The table lists formation energy and lattice parameter a for 11 crystals of the CsCl type, calculated with WC in GPAW. The mean atomic mass in the table comes from the formula of each crystal rather than from the calculations.

| crystal | mean atomic mass (u) | formation energy (eV/atom) | a (Å) |
|---|---|---|---|
| LiCl | 21.20 | -1.62 | 3.23 |
| AlCo | 42.96 | -0.62 | 2.83 |
| TiNb | 70.39 | 0.07 | 3.23 |
| TiRh | 75.39 | -0.73 | 3.08 |
| GeSe | 75.80 | 0.07 | 3.40 |
| NbCu | 78.23 | 0.19 | 3.09 |
| NiRu | 79.88 | 0.28 | 2.89 |
| SnSe | 98.84 | -0.23 | 3.60 |
| CoPb | 133.07 | 0.55 | 3.25 |
| PbSe | 143.09 | -0.33 | 3.70 |
| PbTe | 167.40 | -0.18 | 3.91 |

Among these crystals, PbTe has the largest lattice parameter a, 3.91 Å, and AlCo has the smallest, 2.83 Å. There is a general tendency for a larger lattice parameter a to go with a higher mean atomic mass. The comparison of LiCl with NiRu runs against the tendency: the lattice parameter a of LiCl is larger (3.23 Å against 2.89 Å), whereas its mean atomic mass is lower (21.20 u against 79.88 u).